Maximum gap near the Fermi level, change in volume per atom, maximum atomic spin moment and distance to the site's neighbours of bismuth-doped crystals that contain oxygen

This table holds calculated values of maximum gap near the Fermi level, change in volume per atom, maximum atomic spin moment and distance to the site's neighbours for 6 bismuth-doped crystals that contain oxygen. The calculations used PBEsol and were run in Quantum ESPRESSO.

```
crystal     crystal structure                                                             defect  max. gap near the Fermi level (eV)  change in volume (%)  max. spin moment of an atom (μB)  mean distance to neighbours (Å)
BaZr2PbO6                Pmm2                                         Bi-doped, cell of 40 atoms                                 2.6                   0.5                              0.12                           2.3961
ZrO2                 P4_2/nmc                                         Bi-doped, cell of 24 atoms                                 3.0                   3.2                              0.12                           2.2086
Sr3ZrTi2O9              P-3m1                                         Bi-doped, cell of 45 atoms                                 1.2                   3.5                              0.12                           2.1698
ZrTiO4                  I-4m2  Bi-doped, −1% biaxial strain in the (001) plane, cell of 30 atoms                                 1.3                   3.8                              0.11                           2.1886
Li2TiGeO5              P4/nmm                                         Bi-doped, cell of 36 atoms                                 2.5                   4.1                              0.16                           2.1287
Sr3HfTi2O9              P-3m1                                         Bi-doped, cell of 30 atoms                                 1.1                   6.1                              0.12                           2.1714
```

The maximum gap near the Fermi level and the change in volume per atom tend to move in opposite directions. Where the maximum gap near the Fermi level is larger, the change in volume per atom is mostly smaller. An exception appears between Bi-doped Li2TiGeO5 (maximum gap near the Fermi level 2.5 eV, change in volume per atom 4.1 %) and Bi-doped Sr3ZrTi2O9 (maximum gap near the Fermi level 1.2 eV, change in volume per atom 3.5 %). The maximum gap near the Fermi level is larger for Bi-doped Li2TiGeO5, but its change in volume per atom is larger.